**Effective electron mass, lattice parameter a and minimum optical phonon frequency of crystals of space group P-4m2**

The table covers 13 crystals of space group P-4m2. Each row gives effective electron mass, lattice parameter a and minimum optical phonon frequency as calculated with LDA, using GPAW 26.7.0.

| crystal | electron mass (mₑ) | a (Å) | min. optical phonon at Γ (cm⁻¹) |
|---|---|---|---|
| InAlSb2 | 0.046 | 4.4256 | 49 |
| Na2MgZnAs2 | 0.069 | 4.1642 | 101 |
| CsMgAgSe2 | 0.107 | 4.5469 | -64 |
| Al2SbAs | 0.141 | 4.1490 | 76 |
| MgHgS2 | 0.145 | 4.0724 | 55 |
| BeHgS2 | 0.163 | 3.6564 | 71 |
| CsNaMgSe2 | 0.224 | 4.6579 | -57 |
| GeSiC2 | 0.303 | 3.1427 | 286 |
| SiSnC2 | 0.305 | 3.2811 | 237 |
| CsRbMgSe2 | 0.326 | 4.8200 | 52 |
| AlInP2 | 0.339 | 3.9776 | 99 |
| ZnBeS2 | 0.395 | 3.5544 | 149 |
| TiSiC2 | 0.494 | 3.1571 | 259 |

GeSiC2 has the highest minimum optical phonon frequency in the table, 286 cm⁻¹, and CsMgAgSe2 the lowest, -64 cm⁻¹. The lattice parameter a and the minimum optical phonon frequency mostly run against each other. A larger lattice parameter a usually comes with a lower minimum optical phonon frequency.

Against this tendency, Na2MgZnAs2 has a larger lattice parameter a than BeHgS2 (4.1642 Å against 3.6564 Å) and yet a higher minimum optical phonon frequency (101 cm⁻¹ against 71 cm⁻¹). The crystals that contain silicon (3 of them) have a mean minimum optical phonon frequency of 261 cm⁻¹, the others one of 53 cm⁻¹. I list imaginary phonon frequencies as negative numbers here. Any negative entry therefore means that the structure is not stable in this form. Calculations of this kind cannot show that all of these crystals can be made. Some of them exist only on paper.